The table lists the substitution energy, maximum atomic spin moment, change in volume per atom and maximum gap near the Fermi level of 7 nickel-doped crystals, calculated with PBEsol in the unnamed code.

| crystal | crystal structure | defect | substitution energy (eV) | max. spin moment of an atom (μB) | change in volume (%) | max. gap near the Fermi level (eV) |
|---|---|---|---|---|---|---|
| GeO2 | P3_121 | Ni-doped, cell of 27 atoms | 5.3 | 2.0 | 0.2 | 1.2 |
| AlN | zinc blende | Ni-doped, cell of 54 atoms | 5.2 | 1.6 | 0.1 | 1.4 |
| GaInO3 | P6_3/mmc | Ni-doped, cell of 40 atoms | 3.8 | 0.7 | -0.5 | 0.3 |
| MgSe | zinc blende | Ni-doped, cell of 54 atoms | 3.3 | 1.2 | -1.0 | 1.3 |
| ZnGa2O4 | spinel | Ni-doped, cell of 28 atoms | 2.7 | 1.5 | -0.2 | 0.5 |
| Fe2TeSO8F2 | C2 | Ni-doped, cell of 28 atoms | 1.9 | 3.7 | -1.4 | 0.6 |
| ZnS | zinc blende | Ni-doped, cell of 32 atoms | 1.9 | 1.2 | -0.9 | 1.3 |

A larger change in volume per atom tends to accompany a higher substitution energy, though not in every case. Ni-doped ZnGa2O4 and Ni-doped GaInO3 are one exception. Ni-doped ZnGa2O4 has the larger change in volume per atom of the two, -0.2 % compared with -0.5 %, while its substitution energy, 2.7 eV, is lower than that of Ni-doped GaInO3, 3.8 eV.